## Table of density and minimum direct gap for crystals that contain silicon

Using the unnamed code with r2SCAN, we calculated the density and minimum direct gap of 15 crystals that contain silicon. The table summarises these values.

| crystal | structure | density (g/cm³) | minimum direct gap (eV) |
|---|---|---|---|
| Si2Sn | I4_1/amd | 3.93 | 0.24 |
| Si7Sn3 | R3m | 3.78 | 0.37 |
| Mg2SiO4 | spinel | 3.57 | 5.97 |
| SiC | C2/m | 3.08 | 1.24 |
| Si3GeSn | R3m | 3.92 | 0.22 |
| LaTaSi2O8 | I-4m2 | 5.91 | 3.55 |
| Si4Sn | R3m | 3.36 | 0.55 |
| SrSiO3 | cubic perovskite | 5.55 | 4.48 |
| ScInSiGeO7 | P1 | 4.60 | 4.03 |
| TiSiO4 | P2 | 2.38 | 4.08 |
| WSi3O8 | Immm | 6.30 | 0.28 |
| Ca3SiSe | Imma | 2.44 | 0.71 |
| TiFe2Si | Heusler | 6.93 | 0.84 |
| ZrSiGeN4 | Cm | 5.32 | 0.60 |
| LaYSi2O7 | C2 | 4.35 | 5.36 |

TiFe2Si has the highest density of the table, 6.93 g/cm³. At the other end is TiSiO4, with 2.38 g/cm³. In this table, the minimum direct gap and the density show no clear relation to each other. Although ScInSiGeO7 and TiSiO4 share nearly the same minimum direct gap, 4.03 eV and 4.08 eV, they differ clearly in density, which is 4.60 g/cm³ for ScInSiGeO7 and 2.38 g/cm³ for TiSiO4.